Below are 6 films that contain silicon. Their surface energy, mean nearest-neighbour distance, work function and density of states near the Fermi level come from PBEsol calculations run in the unnamed code.

```
crystal         crystal structure    film  surface energy (J/m²)  mean nearest-neighbour distance (Å)  work function (eV)  DOS within 0.2 eV of the Fermi level (states/eV per atom)
BaPtSi3(100)                 I4mm   4.4 Å                   0.99                                2.600                3.55                                                       0.57
ThOsSi3(100)                 I4mm  10.5 Å                   1.72                                2.496                4.16                                                       0.42
TiSi(110)                    Pnma   6.3 Å                   2.11                                2.421                4.07                                                       0.79
PtSi(110)                    Pnma   6.1 Å                   1.69                                2.352                4.92                                                       0.37
NiSi2(311)               fluorite  19.5 Å                   1.52                                2.300                4.93                                                       0.27
Si2Ge3C(11-20)               P3m1   7.4 Å                   0.95                                2.166                4.64                                                       0.24
```

The largest mean nearest-neighbour distance in the set belongs to BaPtSi3(100) at 2.600 Å, the smallest to Si2Ge3C(11-20) at 2.166 Å. The mean nearest-neighbour distance and the density of states near the Fermi level tend to go together. A larger mean nearest-neighbour distance usually comes with a higher density of states near the Fermi level. One case against the tendency: BaPtSi3(100) has a mean nearest-neighbour distance of 2.600 Å and TiSi(110) one of 2.421 Å, but the density of states near the Fermi level of BaPtSi3(100) (0.57 states/eV per atom) is lower than that of TiSi(110) (0.79 states/eV per atom).